Formation energy and lattice parameter a in a set of crystals of the Cu3Au type that contain iridium

All of the numbers in the following table come from calculations with PET-MAD-S 1.6, run in UPET. They give the formation energy and lattice parameter a of 8 crystals of the Cu3Au type that contain iridium.

```
crystal  formation energy (eV/atom)   a (Å)
CuIr3                          0.23  3.8074
VIr3                          −0.52  3.8135
HfIr3                         −0.85  3.9453
NbIr3                         −0.67  3.9005
ScIr3                         −0.67  3.9249
Ir3Mo                         −0.28  3.8732
Cu3Ir                          0.07  3.6553
Al3Ir                         −0.55  3.8448
```

As a rule of thumb for this table, a higher formation energy mostly comes with a smaller lattice parameter a, even if not every pair of crystals follows it. Not every pair follows the trend, however. CuIr3 has a higher formation energy than Cu3Ir, with 0.23 eV/atom compared with 0.07 eV/atom, but its lattice parameter a of 3.8074 Å is larger than the 3.6553 Å of Cu3Ir. If we sort the table by lattice parameter a, HfIr3 comes out on top with 3.9453 Å, and Cu3Ir sits at the bottom with 3.6553 Å.